Overview of maximum shift of a host atom, outward shift of the neighbours and defect formation energy for germanium vacancies

Here we collect 15 germanium vacancies and their maximum shift of a host atom, outward shift of the neighbours and defect formation energy. Every value was calculated with PET-OMat-S, using UPET.

\begin{tabular}{lrrrrr}
\hline
crystal & crystal structure & defect & max. shift of a host atom (Å) & mean outward shift of neighbours (Å) & defect formation energy (eV) \\
\hline
SiGe & I-4m2 & Ge vacancy (next to 4 Si), cell of 29 atoms & 0.314 & -0.3 & 3.5 \\
SiGe4 & C2/m & Ge vacancy (site 2 of 4), cell of 29 atoms & 2.185 & -0.6 & 2.5 \\
Si6GeSn & P-42m & Ge vacancy, cell of 31 atoms & 0.542 & -0.3 & 2.6 \\
Si3Ge2Sn & P3m1 & Ge vacancy (site 1 of 2), cell of 23 atoms & 0.262 & -0.2 & 2.6 \\
Si2GeO6 & C2 & Ge vacancy, cell of 35 atoms & 0.208 & 0.0 & 12.4 \\
GeBiSbTe4 & – & Ge vacancy, sheet, cell of 27 atoms & 0.248 & -0.2 & 1.2 \\
SiGe7 & P3m1 & Ge vacancy (site 3 of 7), cell of 71 atoms & 0.393 & -0.4 & 2.6 \\
SiGe5 & Imm2 & Ge vacancy (next to 3 Ge and 1 Si), cell of 29 atoms & 0.407 & -0.3 & 2.7 \\
HfGe2SnO8 & C222 & Ge vacancy, cell of 35 atoms & 0.505 & 0.2 & 9.9 \\
Pt4Si3Ge3 & P-6m2 & Ge vacancy (7-fold site), cell of 29 atoms & 0.179 & -0.1 & 0.6 \\
Si3Ge7 & Imm2 & Ge vacancy (site 2 of 4), cell of 29 atoms & 2.098 & -0.6 & 2.5 \\
Si5Ge3 & Cmm2 & Ge vacancy (next to 1 Ge and 3 Si), cell of 31 atoms & 0.523 & -0.4 & 3.2 \\
Si2GeN4 & P2\_1/m & Ge vacancy, cell of 27 atoms & 0.177 & 0.1 & 8.8 \\
Ge3Sn & Cm & Ge vacancy (site 8 of 9), cell of 23 atoms & 0.547 & -0.2 & 2.1 \\
SiGe6 & R-3m & Ge vacancy (site 6 of 6), cell of 55 atoms & 0.333 & -0.2 & 2.4 \\
\hline
\end{tabular}

- On the whole, the maximum shift of a host atom and the outward shift of the neighbours move in opposite directions: a larger maximum shift of a host atom tends to come with a smaller outward shift of the neighbours.
- The Ge vacancy in HfGe2SnO8 and the Ge vacancy in GeBiSbTe4 do not follow this. The maximum shift of a host atom of the Ge vacancy in HfGe2SnO8 is larger (0.505 Å versus 0.248 Å), but its outward shift of the neighbours of 0.2 Å is larger than the -0.2 Å of the Ge vacancy in GeBiSbTe4.
- The Ge vacancy in Ge3Sn and the Ge vacancy in SiGe7 also go against the trend: the maximum shift of a host atom of the Ge vacancy in Ge3Sn is larger (0.547 Å against 0.393 Å), yet its outward shift of the neighbours is larger (-0.2 Å against -0.4 Å).
- In terms of maximum shift of a host atom, the Ge vacancy in Si2GeN4 sits at the low end with 0.177 Å and the Ge vacancy in SiGe4 at the high end with 2.185 Å.

These are neutral defects, with energies given for exchange of atoms with the pure elements.